Table of Debye temperature and elastic constant C12 for crystals of space group I-4m2

The data set covers 13 crystals of space group I-4m2. For each crystal it gives Debye temperature and elastic constant C12, calculated with PET-OMAD-S+D3(BJ) using UPET.

| crystal | elastic Debye temperature (K) | C12 (GPa) |
|---|---|---|
| YSc2InN4 | 657 | 94.83 |
| Al2BSbAs2 | 347 | 51.59 |
| Mg4CdS5 | 288 | 39.86 |
| Al5As2P3 | 435 | 37.16 |
| MgZn2SeS2 | 303 | 36.42 |
| Ga4InP5 | 368 | 34.78 |
| Al2BSb2As | 324 | 33.46 |
| Al2InSb2As | 240 | 29.84 |
| Mg5Te3Se2 | 184 | 29.14 |
| Zn5Te3Se2 | 236 | 28.29 |
| Al2GaSbAs2 | 306 | 28.19 |
| Al2GaSb2As | 283 | 26.56 |
| Ga4InSb5 | 220 | 23.95 |

Crystals with a higher Debye temperature mostly have a higher elastic constant C12 as well. Ga4InP5 and Mg4CdS5 are one exception to this. The Debye temperature of Ga4InP5 is higher (368 K against 288 K). Its elastic constant C12 is lower (34.78 GPa against 39.86 GPa). For the 3 crystals that contain selenium, the Debye temperature averages 241 K. For all others it averages 347 K.